Given below: mean nearest-neighbour distance and Debye temperature of 6 crystals of three elements. All values were calculated with PBE, using VASP.

```
crystal           mean nearest-neighbour distance (Å)  elastic Debye temperature (K)
ZnBe3Se4 (P-43m)                               2.2879                            388
Sn2SeS (R-3m)                                  2.9580                            259
BaSeS (Cc)                                     2.6069                            178
HfSiO4 (Cmmm)                                  1.8621                            648
K2ReBr6 (Fm-3m)                                2.8061                            115
Al3Rh2Ir (P-3m1)                               2.6010                            443
```

Of all entries, Sn2SeS has the largest mean nearest-neighbour distance and HfSiO4 the smallest: 2.9580 Å and 1.8621 Å. Mean nearest-neighbour distance and Debye temperature mostly run opposite: a larger mean nearest-neighbour distance usually means a lower Debye temperature. This does not hold for Sn2SeS and BaSeS. The mean nearest-neighbour distance of Sn2SeS, 2.9580 Å, exceeds the 2.6069 Å of BaSeS, but the Debye temperature of Sn2SeS is higher: 259 K against 178 K. The mean nearest-neighbour distance of BaSeS, 2.6069 Å, is close to that of Al3Rh2Ir, 2.6010 Å. Their Debye temperatures, 178 K and 443 K, are not.